Calculated densities of states near the Fermi level for crystals that contain tungsten

This table gives 11 crystals that contain tungsten with their densities of states near the Fermi level, calculated in FLEUR with PW91. Geometries come from an earlier relaxation with r2SCAN. The mean atomic mass is fixed by the formula and is not a result of the runs.

| crystal | DOS within 0.2 eV of the Fermi level (states/eV per atom) | mean atomic mass (u) |
|---|---|---|
| Ru2W (I4/mmm) | 1.238 | 128.7 |
| WN (zinc blende) | 0.921 | 98.9 |
| WN (wurtzite) | 0.686 | 98.9 |
| WN (WC type) | 0.510 | 98.9 |
| Ta2WMo3 (Amm2) | 0.510 | 138.9 |
| W3Mo (R-3m) | 0.499 | 161.9 |
| ZrW2N3 (I4/mmm) | 0.498 | 83.5 |
| VWCN (R3m) | 0.447 | 65.2 |
| ZrTaWSi6 (P2) | 0.307 | 69.4 |
| WSi3C4 (P3m1) | 0.221 | 39.5 |
| WMoC2 (Pmm2) | 0.191 | 76.0 |

Of all entries, Ru2W has the highest density of states near the Fermi level, 1.238 states/eV per atom, and WMoC2 the lowest density of states near the Fermi level, 0.191 states/eV per atom. Mean atomic mass tends to be higher where density of states near the Fermi level is higher. One exception: the density of states near the Fermi level of WN (zinc blende) is higher than that of W3Mo, 0.921 states/eV per atom against 0.499 states/eV per atom, yet its mean atomic mass, 98.9 u, is lower than 161.9 u. VWCN and WMoC2 give another counterexample. The density of states near the Fermi level of VWCN, 0.447 states/eV per atom, is higher than the 0.191 states/eV per atom of WMoC2, while the mean atomic mass of VWCN, 65.2 u, is lower than the 76.0 u of WMoC2. Similar density of states near the Fermi level, different mean atomic mass: W3Mo at 0.499 states/eV per atom and 161.9 u, ZrW2N3 at 0.498 states/eV per atom and 83.5 u.